The following table gives the maximum atomic spin moment and density of states near the Fermi level of 13 point defects in crystals that contain niobium, as calculated in VASP with r2SCAN. Before these calculations, the structures were relaxed with PBEsol.

```
crystal     crystal structure                                             defect  max. spin moment of an atom (μB)  DOS within 0.4 eV of the Fermi level (states/eV per atom)
Nb3ReSe8                    –  Se vacancy (site 3 of 4), sheet, cell of 35 atoms                             0.344                                                        0.3
Ba2NbFeO6              P4/mmm                                            8.33% N                             3.802                                                        0.1
TiNbCo4                 F-43m                       Nb vacancy, cell of 23 atoms                             1.471                                                        1.1
NbS2                        –                   V-doped, sheet, cell of 36 atoms                             1.549                                                        0.5
TiTa2NbCo8               P3m1                                           12.5% Al                             1.500                                                        1.1
Nb3Pt                   Pm-3n                                             25% Fe                             2.458                                                        0.8
NbFe2                P6_3/mmc                                             25% Hf                             2.325                                                        0.9
TaNbMn4                 F-43m                Mn-on-Nb antisite, cell of 24 atoms                             3.287                                                        0.9
NbCo2Ni                P4/mmm                                             25% Zr                             0.736                                                        0.4
Nb3Sn                   Pm-3n                         Cr-doped, cell of 32 atoms                             2.808                                                        1.0
NbAl3                  I4/mmm                                             20% Mn                             2.814                                                        0.2
TaNbCr4                 F-43m                         Mn-doped, cell of 24 atoms                             3.598                                                        0.8
NbV3O8                   Pmm2                                            12.5% N                             0.892                                                        0.3
```

At the upper end of the maximum atomic spin moment values is Ba2NbFeO6 with 8.33% N, with 3.802 μB. At the lower end is the Se vacancy in Nb3ReSe8, with 0.344 μB. Knowing the maximum atomic spin moment of a crystal in this table says little about its density of states near the Fermi level.